Computed net spin moments per atom of selected crystals of two elements

The following entries cover 9 crystals of two elements. Their net spin moments per atom are calculated values, obtained with PBEsol in SIESTA. The geometries were taken from an earlier relaxation with PBE. The mean atomic mass is not a calculated result but follows directly from the formula.

```
crystal	net moment per atom (μB)	mean atomic mass (u)
Mn2P (P-62m)	1.18	46.95
CoSi (Pnma)	0.11	43.51
GaCo (CsCl type)	0.00	64.33
Ni3Pd2 (Immm)	0.55	77.78
Mn2N (Pbcn)	1.34	41.29
VBe12 (I4/mmm)	0.02	12.24
Ni3Pt (Fm-3m)	0.47	92.79
Fe5Pt (Cmmm)	2.33	79.05
CrFe (CsCl type)	0.93	53.92
```

Across the table, the net spin moment per atom does not follow the mean atomic mass in any evident way. No crystal in the table exceeds the net spin moment per atom of Fe5Pt, which is 2.33 μB, and none falls below that of GaCo, which is 0.00 μB.